### A survey of density and band gap in crystals of four elements

Listed below are 9 crystals of four elements together with their density and band gap, as calculated with LDA in Quantum ESPRESSO 7.5.

| crystal | structure | density (g/cm³) | band gap (eV) |
|---|---|---|---|
| Rb2MgZnH6 | Fm-3m | 3.67 | 0.0 |
| ZrHfCN | Cm | 10.39 | 0.0 |
| Na4TaNb3O12 | Im-3m | 5.14 | 1.8 |
| CdSn3Se2S2 | R-3m | 6.17 | 0.0 |
| YSc2AlN4 | I-4m2 | 4.85 | 0.2 |
| YScGaN3 | Imm2 | 5.92 | 0.8 |
| ScInGeS | P3m1 | 4.72 | 0.0 |
| AlGaIn2Te4 | I222 | 6.45 | 0.0 |
| Co2PdPtO4 | C2/m | 10.24 | 0.0 |

No clear connection between the band gap and the density emerges from these data. In this set, no crystal exceeds ZrHfCN in density (10.39 g/cm³), and none falls below Rb2MgZnH6 (3.67 g/cm³). Volumes from LDA tend to be slightly smaller than measured values, so the densities come out slightly too high.